### Mean nearest-neighbour distance and heat capacity at 300 K of crystals of two elements

Calculations with PET-OMAD-S in UPET 0.3.1 gave the mean nearest-neighbour distance and heat capacity at 300 K of the 9 crystals of two elements listed here.

| crystal | mean nearest-neighbour distance (Å) | isobaric heat capacity at 300 K (J/(K·mol of atoms)) |
|---|---|---|
| AlN (R3m) | 1.89 | 15 |
| Si7C (P-4m2) | 2.21 | 19 |
| TiFe (CsCl type) | 2.53 | 23 |
| HfNi (Cmcm) | 2.61 | 24 |
| AlMo (Cmmm) | 2.68 | 23 |
| TaW2 (Fmmm) | 2.73 | 24 |
| Ti2Sn (P6_3/mmc) | 2.73 | 24 |
| ZrIr3 (Cu3Au type) | 2.78 | 24 |
| ZrAu2 (I4/mmm) | 2.88 | 25 |

A larger mean nearest-neighbour distance generally went together with a higher heat capacity at 300 K. AlMo and HfNi did not follow this tendency. AlMo had the larger mean nearest-neighbour distance of the two (2.68 Å against 2.61 Å), but its heat capacity at 300 K of 23 J/(K·mol of atoms) was lower than the 24 J/(K·mol of atoms) of HfNi. The largest mean nearest-neighbour distance was found for ZrAu2, at 2.88 Å. The smallest mean nearest-neighbour distance belonged to AlN, at 1.89 Å.